### Minimum direct gap and effective electron mass of crystals of space group R32

The following 11 crystals of space group R32 are listed with their minimum direct gap and effective electron mass, as calculated in CP2K 2026.2 with PBE. The crystal structures were relaxed beforehand with PBEsol.

| crystal | minimum direct gap (eV) | electron mass (mₑ) |
|---|---|---|
| GaInO3 | 1.804 | 0.180 |
| AlInO3 | 2.862 | 0.266 |
| YTlO3 | 1.404 | 0.270 |
| YInO3 | 2.866 | 0.334 |
| ScInO3 | 3.141 | 0.356 |
| YGaO3 | 3.412 | 0.373 |
| ScGaO3 | 3.953 | 0.453 |
| NaLiBi2O6 | 0.649 | 0.499 |
| YAlO3 | 4.373 | 0.503 |
| LiNb2AgO6 | 1.296 | 0.595 |
| CrGaO3 | 2.053 | 3.004 |

The largest effective electron mass belongs to CrGaO3, at 3.004 mₑ. The smallest belongs to GaInO3, at 0.180 mₑ. In this table, minimum direct gap does not follow effective electron mass in any clear way. Effective electron mass decreases at every step down the group in the series YAlO3 0.503 mₑ, YGaO3 0.373 mₑ, YInO3 0.334 mₑ, YTlO3 0.270 mₑ. NaLiBi2O6 and YAlO3 have nearly the same effective electron mass (0.499 mₑ and 0.503 mₑ) but clearly different minimum direct gaps (0.649 eV and 4.373 eV).